The following table summarizes calculated change in volume per atom and distance to the site's neighbours for 12 point defects in crystals that contain tellurium. The calculations employed r2SCAN+rVV10 as implemented in VASP.

| crystal | crystal structure | defect | change in volume (%) | mean distance to neighbours (Å) |
|---|---|---|---|---|
| Sb2Te3 | R-3m | Hg-doped, cell of 35 atoms | -0.088 | 3.34 |
| WTe2 | P6_3/mmc | Sc-doped, cell of 24 atoms | 2.084 | 2.84 |
| In2GeTe4 | R3m | 6.25% Br | 0.923 | 3.18 |
| Sn2Sb2Te4S | P-3m1 | Pb-doped, cell of 36 atoms | -0.449 | 3.19 |
| W3MoTe4Se4 | Pm | Ta-doped, cell of 24 atoms | -0.832 | 2.72 |
| Ni11Ge2Te4 | P4mm | 25% S | -4.350 | 2.19 |
| MoTe2 | P6_3/mmc | P-doped, cell of 24 atoms | 1.132 | 2.62 |
| W2Te2SeS | P3m1 | Br-doped, cell of 24 atoms | 1.204 | 2.66 |
| SnSb2Te2Se2 | R3m | 25% Pb | -0.059 | 2.84 |
| Ge4TeSeS2 | Pm | 6.25% Ga | -1.254 | 2.69 |
| Ge2Sb2Te5 | P-3m1 | 5% Si | -2.857 | 2.91 |
| NbWTe2S2 | P-6m2 | Re-doped, cell of 24 atoms | 0.966 | 2.43 |

The distance to the site's neighbours ranges from 2.19 Å for Ni11Ge2Te4 with 25% S to 3.34 Å for Hg-doped Sb2Te3. The present results reveal no clear association between change in volume per atom and distance to the site's neighbours.